For 15 point defects in crystals that contain carbon we calculated the distance to the site's neighbours and change in volume per atom with PET-OMAD-S, using UPET, and the results are collected in the table below.

| crystal | crystal structure | defect | mean distance to neighbours (Å) | change in volume (%) |
|---|---|---|---|---|
| Si3C | C2/m | O-doped, cell of 32 atoms | 1.4375 | -1.52 |
| Si5Ge2SnC4 | P3m1 | 12.5% P | 2.1904 | -0.38 |
| TaWCN | Pmm2 | 25% Nb | 2.2389 | 0.03 |
| SiGeC | C2/m | 12.5% Ga | 2.0047 | 0.16 |
| Ti2W2SiC3 | P-3m1 | 8.33% Nb | 2.1610 | 0.36 |
| TaSiC2 | P3m1 | 12.5% N, +4.5% biaxial strain in the (0001) plane | 2.0710 | 0.54 |
| ZrSiC2 | P3m1 | Ga-doped, cell of 36 atoms | 2.1012 | 0.83 |
| Si2Ge2SnC | Cm | Bi-doped, cell of 36 atoms | 2.6768 | 0.91 |
| Ti8C5 | R-3m | 3.12% Zr | 2.2280 | 1.06 |
| Si5Ge4C | I-4m2 | 20% Ga | 2.4544 | 1.15 |
| TiTa2NbC4 | P2/m | 25% Hf | 2.2322 | 1.38 |
| Ti3Mo3Si2C4 | P3m1 | 16.7% Hf | 2.1937 | 1.95 |
| TaSi4C5 | P3m1 | P-doped, cell of 40 atoms | 2.2403 | 2.33 |
| NbSiC2 | P6_3mc | As-doped, cell of 32 atoms | 2.4218 | 2.94 |
| Nb2WSi3C6 | P3m1 | Sn-doped, cell of 48 atoms | 2.3752 | 4.06 |

The change in volume per atom tends to follow the distance to the site's neighbours, being larger for most crystals whose distance to the site's neighbours is larger. TaWCN with 25% Nb and Ga-doped ZrSiC2 run against this tendency. Although the distance to the site's neighbours of TaWCN with 25% Nb is larger, 2.2389 Å as against 2.1012 Å, its change in volume per atom (0.03 %) is smaller than that of Ga-doped ZrSiC2 (0.83 %). At one end of the range sits Bi-doped Si2Ge2SnC, whose distance to the site's neighbours is 2.6768 Å, and at the other end sits O-doped Si3C, with 1.4375 Å.